### Computed values of density of states near the Fermi level and change in volume per atom, point defects in crystals that contain molybdenum

Listed below are the density of states near the Fermi level and change in volume per atom of 9 point defects in crystals that contain molybdenum, as calculated with PBEsol in the unnamed code.

\begin{tabular}{lrrrr}
\hline
crystal & crystal structure & defect & DOS within 0.4 eV of the Fermi level (states/eV per atom) & change in volume (\%) \\
\hline
Mo & bcc & Si-doped, cell of 32 atoms & 0.64 & -0.6 \\
WMo & CsCl type & 12.5\% Pb & 0.55 & 2.7 \\
Mo3B2 & P4/mbm & Cr-doped, cell of 30 atoms & 0.54 & -1.2 \\
VMoN2 & P-6m2 & Sb-doped, cell of 36 atoms & 0.48 & 3.4 \\
TiAlMo2C2 & P6\_3/mmc & 25\% V & 0.44 & -1.5 \\
MoP & WC type & Nb-doped, cell of 36 atoms & 0.41 & 0.5 \\
MoN & P6\_3/mmc & 6.25\% Zn & 0.37 & 0.1 \\
MoB2 & R-3m & W-doped, cell of 24 atoms & 0.29 & 0.1 \\
WMoSi2Ge2 & Amm2 & Mn-doped, cell of 36 atoms & 0.22 & -0.9 \\
\hline
\end{tabular}

Knowing the change in volume per atom of a crystal here does not tell you much about its density of states near the Fermi level. The density of states near the Fermi level is highest for Si-doped Mo (0.64 states/eV per atom) and lowest for Mn-doped WMoSi2Ge2 (0.22 states/eV per atom).